For this comparison I took 15 crystals that contain hydrogen and calculated their density and volume per atom with PET-OMat-S, using UPET 0.3.1. No calculation lies behind the mean atomic mass. The formula fixes it.

\begin{tabular}{lrrr}
\hline
crystal & density (g/cm³) & mean atomic mass (u) & volume per atom (Å³) \\
\hline
NiH (rock salt) & 7.748 & 29.85 & 6.398 \\
HfVH4 (R-3m) & 8.512 & 38.91 & 7.591 \\
GaHO2 (Pmn2\_1) & 5.155 & 25.68 & 8.273 \\
Na3AsP2H18 (P-3m1) & 1.675 & 9.33 & 9.251 \\
NaLi3H4 (Pmmm) & 1.033 & 5.98 & 9.611 \\
AuHO2 (Pa-3) & 9.820 & 57.49 & 9.722 \\
NaAlH2CO5 (Imma) & 2.363 & 14.40 & 10.117 \\
ZnHF (half-Heusler) & 4.607 & 28.46 & 10.259 \\
LaH3 (Fm-3m) & 5.455 & 35.48 & 10.800 \\
Ni4HCl (P2/m) & 6.197 & 45.21 & 12.112 \\
TiH2O (P4/mmm) & 2.181 & 16.47 & 12.538 \\
CaHF (P-43m) & 2.416 & 20.03 & 13.763 \\
Y2GaH9 (P-3m1) & 2.254 & 21.38 & 15.755 \\
SrH2 (fluorite) & 2.938 & 29.88 & 16.886 \\
BaH2 (P-62m) & 4.152 & 46.45 & 18.575 \\
\hline
\end{tabular}

- Of all the crystals in the table, AuHO2 has the highest density, 9.820 g/cm³. The lowest density, 1.033 g/cm³, belongs to NaLi3H4.
- Crystals with a higher density mostly turn out to have a higher mean atomic mass as well.
- NiH and BaH2 break the pattern. With 7.748 g/cm³, NiH has the higher density (against 4.152 g/cm³ for BaH2), while its mean atomic mass of 29.85 u is lower than the 46.45 u of BaH2.
- I find the comparison between BaH2 and NiH instructive. BaH2 has the heavier atoms, but each takes up 18.575 Å³, against 6.398 Å³ in NiH. Since density is the mean atomic mass divided by the volume per atom, that larger volume is what makes BaH2 the less dense crystal.
- The 3 crystals that contain sodium have a mean density of 1.690 g/cm³, the others one of 5.120 g/cm³.